For 9 point defects in crystals that contain aluminium we collect here the outward shift of the neighbours, maximum shift of a host atom and defect formation energy, obtained from calculations with MACE-MPA-0 in MACE 0.3.16.

| crystal | crystal structure | defect | mean outward shift of neighbours (Å) | max. shift of a host atom (Å) | defect formation energy (eV) |
|---|---|---|---|---|---|
| AlGaIn2O6 | Cm | O vacancy (site 4 of 6), cell of 29 atoms | -0.35 | 0.362 | 4.929 |
| Al3GaP4 | P-43m | P vacancy, cell of 31 atoms | -0.34 | 0.448 | 3.220 |
| LaAlGe | P-6m2 | Al vacancy, cell of 23 atoms | -0.13 | 0.130 | 0.441 |
| Y3Al2InN6 | P31m | N vacancy (next to 1 In and 3 Y), cell of 35 atoms | -0.09 | 0.267 | 2.112 |
| AlGa3In2N6 | P3m1 | N vacancy (site 2 of 6), cell of 35 atoms | -0.08 | 0.299 | 2.463 |
| TiAlGa | I4_1md | Ti vacancy (next to 6 Al, 4 Ga and 2 Ti), cell of 23 atoms | -0.03 | 0.103 | 1.746 |
| Al5Ni | Cmmm | Al-on-Ni antisite, cell of 36 atoms | 0.06 | 0.130 | 0.148 |
| Al3InAs4 | Amm2 | In-on-As antisite (next to 4 Al), cell of 32 atoms | 0.14 | 0.149 | 2.190 |
| Sc4AlN5 | R-3m | Al vacancy, cell of 39 atoms | 0.14 | 0.143 | 6.770 |

The maximum shift of a host atom spans a range from 0.103 Å for the Ti vacancy in TiAlGa to 0.448 Å for the P vacancy in Al3GaP4. As a rule, crystals with a higher defect formation energy also tend to have a larger maximum shift of a host atom, though the tendency is not strict. One exception is the Al vacancy in Sc4AlN5: its defect formation energy of 6.770 eV is higher than that of the N vacancy in AlGa3In2N6 (2.463 eV), but its maximum shift of a host atom, 0.143 Å, is smaller than the 0.299 Å of the N vacancy in AlGa3In2N6. The 4 crystals that contain gallium have a mean maximum shift of a host atom of 0.303 Å, the others one of 0.164 Å.

The defects are neutral, and their energies refer to atoms exchanged with the pure elements.